For 16 crystals of space group R-3c that contain oxygen, the density and mean nearest-neighbour distance given here were calculated with MACE-MPA-0, using MACE.

```
crystal    density (g/cm³)  mean nearest-neighbour distance (Å)
La2O3                6.065                               2.3958
TaAgO3               8.945                               2.1012
Gd2O3                7.734                               2.2828
In2O3                6.966                               2.1560
Rh2O3                7.706                               2.0565
Sr3LiSbO6            5.051                               2.1748
GdAlO3               7.324                               1.9877
Zn3CuSbO6            5.746                               2.0095
Sr3CdPtO6            6.795                               2.2367
Al2O3                3.876                               1.8726
SrHfO3               7.476                               2.1832
TaHO3                8.289                               1.5920
Ga2O3                6.250                               1.9492
ScTiO3               4.272                               2.0247
Sr3LiIrO6            5.981                               2.1649
NaSr3BiO6            5.622                               2.2758
```

Within this table, the mean nearest-neighbour distance and the density show no clear relation to each other. Although the mean nearest-neighbour distance of Sr3LiSbO6 (2.1748 Å) is close to that of SrHfO3 (2.1832 Å), their density values, 5.051 g/cm³ and 7.476 g/cm³, are distinctly different.

The mean nearest-neighbour distance increases monotonically through the series Al2O3 1.8726 Å, Ga2O3 1.9492 Å, In2O3 2.1560 Å, in which one element descends its group. The largest mean nearest-neighbour distance in the table belongs to La2O3 (2.3958 Å), the smallest to TaHO3 (1.5920 Å).